Data for crystals of four elements: density and mean nearest-neighbour distance

This table holds calculated density and mean nearest-neighbour distance for 15 crystals of four elements. I ran the calculations in UPET 0.3.1 at the PET-OMat-S level. The column with the mean atomic mass is taken from the formula, not from the calculations.

\begin{tabular}{lrrrr}
\hline
crystal & structure & density (g/cm³) & mean atomic mass (u) & mean nearest-neighbour distance (Å) \\
\hline
Pb4TeSe2S & P4/mmm & 7.74 & 143.3 & 3.0472 \\
Hf3TiZnAu & Cm & 12.11 & 140.9 & 2.8733 \\
ZnBiAsSe & R3m & 5.80 & 107.1 & 2.5796 \\
In2Co3Cu3Bi2 & Pmm2 & 9.52 & 101.5 & 2.5137 \\
Co3Sn2TeSe & R3m & 8.24 & 88.7 & 2.4499 \\
CrCuAsI & R3m & 5.80 & 79.3 & 2.4499 \\
GaIn3As2P2 & Cm & 4.90 & 78.2 & 2.5131 \\
BaSn2PbO6 & P4/mmm & 7.83 & 67.8 & 2.2506 \\
Li2ScVRh4 & R-3m & 7.81 & 65.2 & 2.5357 \\
Cu3AgAs4S4 & Pm & 4.85 & 60.5 & 2.3079 \\
Co3PdSi3Ge & Pm & 7.05 & 55.0 & 2.3189 \\
Zn2CuSnO4 & C2/m & 5.87 & 47.1 & 1.9551 \\
Na2Cu3AgCl6 & P31m & 3.26 & 46.4 & 2.4112 \\
Al3GaInP5 & Imm2 & 3.19 & 42.0 & 2.4066 \\
Al2GaBN4 & Aem2 & 4.13 & 23.8 & 1.7357 \\
\hline
\end{tabular}

The mean nearest-neighbour distance ranges from 1.7357 Å for Al2GaBN4 to 3.0472 Å for Pb4TeSe2S. In most pairs of crystals, the one with the higher mean atomic mass also has the larger mean nearest-neighbour distance. One deviation concerns BaSn2PbO6 and Na2Cu3AgCl6: with 67.8 u against 46.4 u, BaSn2PbO6 has the higher mean atomic mass, yet its mean nearest-neighbour distance, 2.2506 Å, is smaller than the 2.4112 Å of Na2Cu3AgCl6.